# Crystals that contain tin: calculated density and mean nearest-neighbour distance

The following table summarizes calculated density and mean nearest-neighbour distance for 17 crystals that contain tin. The calculations employed PBEsol as implemented in SIESTA.

| crystal | structure | density (g/cm³) | mean nearest-neighbour distance (Å) |
|---|---|---|---|
| ZrSnS4 | P-4m2 | 4.39 | 2.531 |
| ZnSnO2 | R3m | 6.16 | 2.093 |
| HfSn2N4 | P2_1/m | 6.90 | 2.066 |
| Si9GeSn2 | P31m | 3.43 | 2.413 |
| Cu2Ag3AuSn2 | R3m | 10.66 | 2.803 |
| MgSnAs2 | R3m | 4.32 | 2.601 |
| NiAg2Sn | Pm | 9.86 | 2.644 |
| La3AgAu3Sn4 | Cm | 9.83 | 2.896 |
| HfSi2SnO8 | I-4m2 | 6.15 | 1.719 |
| ZnSn4Se5 | I4/mmm | 6.00 | 2.774 |
| Sn3Te2S | I4/mmm | 6.08 | 2.973 |
| Ge3SnS4 | C2/m | 4.68 | 2.666 |
| SnPb | I-4m2 | 9.13 | 3.134 |
| HfSnO4 | P4/nbm | 8.93 | 2.057 |
| SnSO | P2_13 | 5.75 | 2.318 |
| Sr3ZrSn2O9 | Cmmm | 5.89 | 2.206 |
| Si2Sn | Imma | 3.96 | 2.443 |

The largest mean nearest-neighbour distance in the table, 3.134 Å, belongs to SnPb, and the smallest, 1.719 Å, to HfSi2SnO8. A comparison of the mean nearest-neighbour distance with the density yields no discernible pattern across this set.